### Worked example: densities of states near the Fermi level of crystals that contain sulfur

Here we look at 9 crystals that contain sulfur. Their densities of states near the Fermi level, given in the table, come from calculations with optB88-vdW carried out in SIESTA. The crystal structures used here had been relaxed beforehand with another method, PBE+D3(BJ). Unlike the other columns, the mean atomic mass needs no calculation of this kind, since it follows from the formula.

| crystal | DOS within 0.2 eV of the Fermi level (states/eV per atom) | mean atomic mass (u) |
|---|---|---|
| LiGaSeS (P-6m2) | 0.409 | 46.9 |
| Nb2CS2 (R-3m) | 0.298 | 52.4 |
| NbMoS4 (P-6m2) | 0.443 | 52.8 |
| TaVS5 (Pmm2) | 0.295 | 56.0 |
| TaNbS4 (P2/m) | 0.529 | 67.0 |
| TaS2 (CdI2 type) | 0.481 | 81.7 |
| TaNbSe2S2 (P-6m2) | 0.887 | 82.7 |
| TaMoSe2S2 (P-6m2) | 0.450 | 83.2 |
| TaSeS (P6_3mc) | 0.824 | 97.3 |

Of all the crystals in the table, TaNbSe2S2 has the highest density of states near the Fermi level, 0.887 states/eV per atom, and TaVS5 the lowest, 0.295 states/eV per atom. Broadly speaking, the crystals with a higher mean atomic mass are also those with a higher density of states near the Fermi level, though the link is a tendency rather than a rule. A case that runs against it is TaVS5, whose mean atomic mass of 56.0 u exceeds the 46.9 u of LiGaSeS, while its density of states near the Fermi level of 0.295 states/eV per atom is lower than the value for LiGaSeS, 0.409 states/eV per atom. Compare TaS2 and TaNbSe2S2. Their mean atomic mass is almost equal (81.7 u and 82.7 u), while the density of states near the Fermi level is 0.481 states/eV per atom for the first and 0.887 states/eV per atom for the second.